### Computed substitution energy and distance to the site's neighbours of selected point defects in crystals that contain selenium

For 10 point defects in crystals that contain selenium, the substitution energy and distance to the site's neighbours were computed with HSE06, using VASP. The results are given in the table.

\begin{tabular}{lrrrr}
\hline
crystal & crystal structure & defect & substitution energy (eV) & mean distance to neighbours (Å) \\
\hline
MgSe & zinc blende & Sn-doped, cell of 54 atoms & 3.06 & 2.850 \\
InAgSe2 & I-42d & Hg-doped, cell of 40 atoms & 2.05 & 2.659 \\
ScZrAgSe4 & Imma & N-doped, cell of 56 atoms & 1.96 & 2.140 \\
ScInSe2 & R3m & As-doped, cell of 52 atoms & 1.79 & 2.777 \\
Ga2CuAgTe2Se2 & C2 & Sb-doped, cell of 40 atoms & 1.49 & 2.615 \\
Mo3Se4 & R-3 & Te-doped, cell of 28 atoms & 0.50 & 2.718 \\
AlCdAsSe & R3m & Ga-doped, cell of 28 atoms & 0.46 & 2.485 \\
PbSe & rock salt & Cr-doped, cell of 54 atoms & 0.23 & 2.823 \\
CdSe & rock salt & S-doped, cell of 54 atoms & 0.03 & 2.779 \\
Ga4SnSb2Se & I-42m & As-doped, cell of 40 atoms & -0.38 & 2.489 \\
\hline
\end{tabular}

In this table there is no clear relation between the substitution energy and the distance to the site's neighbours. Looking at the substitution energy column, the largest value is 3.06 eV for Sn-doped MgSe and the smallest is -0.38 eV for As-doped Ga4SnSb2Se. The mean substitution energy is 1.83 eV for the 3 crystals that contain silver and 0.81 eV for all others. The defects are neutral, and their energies are for atoms exchanged with the pure elements.